For 19 crystals of two elements, r2SCAN calculations in the unnamed plane-wave code yield the mean nearest-neighbour distance and formation energy shown in the table. Unlike the other columns, the mean atomic mass follows from the formula rather than from the calculations.

| crystal | structure | mean atomic mass (u) | mean nearest-neighbour distance (Å) | formation energy (eV/atom) |
|---|---|---|---|---|
| Zr3N4 | I-43d | 47.1 | 2.0739 | −1.59 |
| SnO2 | P3_121 | 50.2 | 1.9454 | −1.45 |
| Ti5Se4 | I4/m | 61.7 | 2.5995 | −1.19 |
| RhSi | Pnma | 65.5 | 2.4085 | −0.85 |
| TiIr3 | Cu3Au type | 156.1 | 2.7230 | −0.78 |
| Nb3Si | P4_2/n | 76.7 | 2.5891 | −0.48 |
| NiS | R3m | 45.4 | 2.2464 | −0.47 |
| TaRe | Cmmm | 183.6 | 2.7325 | −0.25 |
| In3Ni2 | P-3m1 | 92.4 | 2.6248 | −0.22 |
| Hf2Cu | I4/mmm | 140.2 | 2.8295 | −0.15 |
| Cu3Pt | Pmmm | 96.4 | 2.5419 | −0.12 |
| In4Ag3 | Amm2 | 111.8 | 2.9269 | 0.00 |
| Cu3Rh | Cmmm | 73.4 | 2.5716 | 0.03 |
| Zn2Al5 | C2/m | 38.0 | 2.7765 | 0.03 |
| InCu7 | Fm-3m | 70.0 | 2.6181 | 0.04 |
| CuAg7 | Fm-3m | 102.3 | 2.8645 | 0.05 |
| Ti3Ta | Fm-3m | 81.1 | 2.8283 | 0.09 |
| Si5C7 | Cm | 18.7 | 1.7071 | 0.41 |
| BP | NiAs type | 20.9 | 2.1774 | 0.86 |

A larger mean nearest-neighbour distance usually goes with a higher mean atomic mass in this set. The trend fails for Zn2Al5 against Cu3Pt: Zn2Al5 leads in mean nearest-neighbour distance (2.7765 Å against 2.5419 Å), but its mean atomic mass is lower (38.0 u against 96.4 u). Another exception involves CuAg7 and TaRe. CuAg7 shows the larger mean nearest-neighbour distance, 2.8645 Å versus 2.7325 Å, but its mean atomic mass of 102.3 u is lower than the 183.6 u of TaRe.